# Comparing band gap, mean nearest-neighbour distance, density and effective electron mass among crystals that contain oxygen

The table below lists the calculated band gap, mean nearest-neighbour distance, density and effective electron mass of 13 crystals that contain oxygen, obtained with rVV10 in the unnamed plane-wave code.

```
crystal,structure,band gap (eV),mean nearest-neighbour distance (Å),density (g/cm³),electron mass (mₑ)
In2Ge2O5,P-3m1,0.3,2.27,6.0,0.2
Pb3TeO6,Cmcm,0.8,2.09,6.7,0.7
Lu2Ge2O5,P-3m1,0.8,2.29,7.3,0.3
HfTa2GeO8,Pmm2,0.8,2.03,8.6,0.8
PtO2,CdI2 type,1.2,2.07,10.5,0.9
Ge7SnO8,Cm,1.3,1.97,4.6,0.4
MgGe3O4,Amm2,1.3,2.01,4.2,0.4
SrPb3O4,Pm,1.4,2.34,8.6,0.3
MgMn2O8,P-3m1,1.5,1.65,2.9,3.1
GeSnO2,Cmc2_1,1.5,2.00,5.4,0.4
LaTaPb2O6,Pmm2,1.7,2.11,7.8,0.4
PbSeO3,P2_1/m,2.7,1.90,6.8,0.5
H4CN2O,P-42_1m,4.7,1.09,1.4,0.7
```

The largest mean nearest-neighbour distance in the table belongs to SrPb3O4 (2.34 Å), and the smallest to H4CN2O (1.09 Å). There is a general trend for the mean nearest-neighbour distance to be larger where the density is higher. HfTa2GeO8 does not fit this tendency: its density is higher than that of In2Ge2O5 (8.6 g/cm³ against 6.0 g/cm³), yet its mean nearest-neighbour distance is smaller (2.03 Å against 2.27 Å). A similar case is PtO2 compared with Lu2Ge2O5. Although the density of PtO2 is higher (10.5 g/cm³ versus 7.3 g/cm³), its mean nearest-neighbour distance is smaller, at 2.07 Å compared with 2.29 Å.